Point defects in crystals that contain germanium: calculated density of states near the Fermi level and distance to the site's neighbours

This table records the calculated density of states near the Fermi level and distance to the site's neighbours for 11 point defects in crystals that contain germanium. All calculations were done with PBE in Quantum ESPRESSO.

\begin{tabular}{lrrrr}
\hline
crystal & crystal structure & defect & DOS within 0.4 eV of the Fermi level (states/eV per atom) & mean distance to neighbours (Å) \\
\hline
SiGe2Sn & R3m & Bi-doped, +3\% biaxial strain in the (0001) plane, cell of 28 atoms & 0.1 & 2.78 \\
Si3Ge4Sn & P3m1 & Bi-doped, cell of 32 atoms & 0.2 & 2.72 \\
ZrHfGe2S2 & P4mm & P-doped, cell of 24 atoms & 0.2 & 2.69 \\
Al2GeI2 & – & Sb-doped, sheet, cell of 35 atoms & 0.2 & 2.86 \\
HfSi5Ge2C4 & Pmm2 & 25\% N & 0.3 & 1.95 \\
LaAl2Ge2 & P-3m1 & Sb-doped, cell of 30 atoms & 0.4 & 2.77 \\
Al6SiGe & P-6m2 & 25\% Zn & 0.4 & 2.84 \\
PdIrGe & P4/nmm & In-doped, cell of 24 atoms & 0.5 & 2.55 \\
Ti2V2Si7Ge & C2 & 14.3\% Cu & 0.5 & 2.63 \\
SrPd2Ge2 & I4/mmm & La-doped, cell of 25 atoms & 0.6 & 3.44 \\
LaPd2Ge2 & Fmmm & 10\% Al, +1.6\% biaxial strain in the (110) plane & 0.6 & 2.54 \\
\hline
\end{tabular}

In this table, the distance to the site's neighbours and the density of states near the Fermi level showed no clear relation. The distance to the site's neighbours ranged from 1.95 Å for HfSi5Ge2C4 with 25% N to 3.44 Å for La-doped SrPd2Ge2, so these two crystals had the smallest and the largest distance to the site's neighbours in the set.